The table below gives the Young's modulus and formation energy of 11 crystals that contain platinum, calculated with PET-OMat-S in UPET 0.3.1. Calculations of this kind do not show whether all of these crystals can be made, and some of them exist only on paper.

```
crystal     structure  Young's modulus (GPa)  formation energy (eV/atom)
Pd3PtSi3Ge         Cc                    148                      -0.525
SrPdPt          P-4m2                    102                      -0.752
CoPtSiGe       Pmn2_1                    178                      -0.456
Co2NiCuPt2       Pmm2                    218                      -0.059
Co2NiPt          Cmmm                    253                      -0.031
FeCo5NiPt        Immm                    232                      -0.027
Al3CoPt4         P3m1                    142                      -0.555
Fe6CoPt          R-3m                    206                      -0.056
FeNi6Pt          R-3m                    233                      -0.071
MnFe2Pt         P-6m2                    235                       0.030
FeNiPdPt         Pmmm                    211                      -0.149
```

Among these crystals, Co2NiPt has the highest Young's modulus (253 GPa) and SrPdPt the lowest (102 GPa). Crystals with a higher Young's modulus tend to have a higher formation energy as well. One exception is FeNi6Pt. Its Young's modulus of 233 GPa is higher than the 206 GPa of Fe6CoPt, but its formation energy, -0.071 eV/atom, is lower than that of Fe6CoPt, -0.056 eV/atom.